**Lattice parameter a, elastic constant C11 and Debye temperature in crystals of space group Pm-3m that contain carbon, computed values**

Below are 8 crystals of space group Pm-3m that contain carbon. We calculated their lattice parameter a, elastic constant C11 and Debye temperature with PBE, using VASP 6.6.1.

```
crystal  a (Å)  C11 (GPa)  elastic Debye temperature (K)
Ti4CN3    4.27        592                         961.11
V4CN3     4.13        589                         852.37
Nb4C3N    4.47        668                         738.09
Sc3AlC    4.51        221                         640.68
Ti3AuC    4.18        363                         502.70
MgNi3C    3.82        316                         454.67
Co3PbC    3.90        302                         380.68
Y3PbC     4.92        168                         337.62
```

Ti4CN3 has the highest Debye temperature in the table, with 961.11 K. Y3PbC has the lowest Debye temperature, with 337.62 K. Crystals with a higher Debye temperature tend to have a higher elastic constant C11 as well. The trend is not strict. For Sc3AlC the Debye temperature is 640.68 K, for MgNi3C it is 454.67 K. So Sc3AlC has the higher Debye temperature. But the elastic constant C11 of Sc3AlC (221 GPa) is lower than that of MgNi3C (316 GPa). Split the table into two groups. The 3 crystals that contain nitrogen have a mean Debye temperature of 850.52 K. The rest have a mean of 463.27 K.